### Density of states near the Fermi level, degree of spin polarisation near the Fermi level and net spin moment per atom of crystals that contain tantalum

This table covers 11 crystals that contain tantalum. Their density of states near the Fermi level, degree of spin polarisation near the Fermi level and net spin moment per atom were calculated with r2SCAN using the unnamed plane-wave code. Structural relaxation preceded these calculations and was done with PBE. Only the formula is needed for the mean atomic mass, which is therefore not a result of the calculations.

```
crystal	DOS within 0.2 eV of the Fermi level (states/eV per atom)	degree of spin polarisation (%)	net moment per atom (μB)	mean atomic mass (u)
TaVO4 (Cmmm)	0.3	100.0	0.33	49.3
Ca2TaRuO6 (I4/m)	0.3	99.5	0.10	45.8
TiTaO4 (I-4m2)	0.4	83.7	0.13	48.8
TaMoO4 (Cmmm)	0.2	82.7	0.50	56.8
TiTaO4 (P-4m2)	0.3	79.2	0.16	48.8
TiTaO4 (Cmmm)	0.5	75.4	0.14	48.8
TaCo3Rh3W (P-4m2)	0.4	73.7	0.34	106.3
TaVSe5 (I4mm)	0.5	61.1	0.13	89.5
TaCrMoC3 (P3m1)	0.4	13.4	0.34	60.8
TaMn (Cmmm)	1.1	8.3	0.88	117.9
TaCo3Ir3Mo (Pm)	0.5	5.2	0.36	128.8
```

Of the crystals listed, TaMn has the largest net spin moment per atom, 0.88 μB, and Ca2TaRuO6 the smallest, 0.10 μB. Crystals with a higher mean atomic mass tend to have a larger net spin moment per atom as well. TaVSe5 runs against this tendency: its mean atomic mass of 89.5 u is higher than that of TaVO4 (49.3 u), yet its net spin moment per atom, 0.13 μB, is smaller than the 0.33 μB of TaVO4. A mean net spin moment per atom of 0.14 μB holds for the 3 crystals that contain titanium. For the remaining crystals it is 0.37 μB.